# Crystals of space group Cmcm: formation energy, Drude plasma energy and product of resistivity and mean free path

In the table below, 6 crystals of space group Cmcm are listed together with their formation energy, Drude plasma energy and product of resistivity and mean free path, which were calculated with PBEsol using VASP.

```
crystal  formation energy (eV/atom)  Drude plasma energy (eV)  resistivity × mean free path (×10⁻¹⁶ Ω m²)
NbC                           −0.26                     5.320                                      11.424
NbP                           −0.87                     4.561                                      11.973
SrSi                          −0.51                     2.553                                      34.110
HfGe                          −0.71                     3.739                                      21.302
TaSi2                         −0.35                     4.660                                      12.858
NiP                           −0.29                     6.816                                       7.978
```

A higher Drude plasma energy tends to go with a higher formation energy in this table. This does not hold for NbP and SrSi. The Drude plasma energy of NbP is higher (4.561 eV against 2.553 eV), but its formation energy is lower (−0.87 eV/atom against −0.51 eV/atom). NbC is found to have the highest formation energy in the table (−0.26 eV/atom), while NbP has the lowest (−0.87 eV/atom).